The table covers 17 crystals that contain zirconium. Each row gives minimum optical phonon frequency and elastic constant C12 as calculated with PET-MAD-S 1.6, using UPET 0.3.1.

```
crystal     structure  min. optical phonon at Γ (cm⁻¹)  C12 (GPa)
ZrN         NiAs type                              169      112.0
ZrHfCN         P4/mmm                              165      158.4
ZrMoN2          P-3m1                              160      130.4
ZrHfCN           P3m1                              151      114.2
ZrHf5N6         P-62m                              134       76.0
Zr2VN3          P-6m2                              123      106.8
Zr2TaC2N       I4/mmm                              114      187.2
ZrHfAl4C5         R3m                              102      107.1
Zr2CuAuSi4      P-4m2                               98       85.7
ZrGa3Ir4        Im-3m                               71      216.3
Zr2RuB       P6_3/mmc                               68       93.5
ZrGa2Cu        P4/nmm                               64       88.1
Zr2RuC       P6_3/mmc                               57       84.0
ZrWN             P3m1                               42      151.3
ZrSiO4          F-43m                              −31       97.4
Zr2NbMo2C5     I4/mmm                              −47      234.5
ZrVCN          P4/mmm                              −53      203.8
```

ZrN has the highest minimum optical phonon frequency in the table, 169 cm⁻¹, and ZrVCN the lowest, −53 cm⁻¹. I see no clear relation between the elastic constant C12 and the minimum optical phonon frequency in this table. I list imaginary phonon frequencies as negative numbers here. Any negative entry therefore means that the structure is not stable in this form.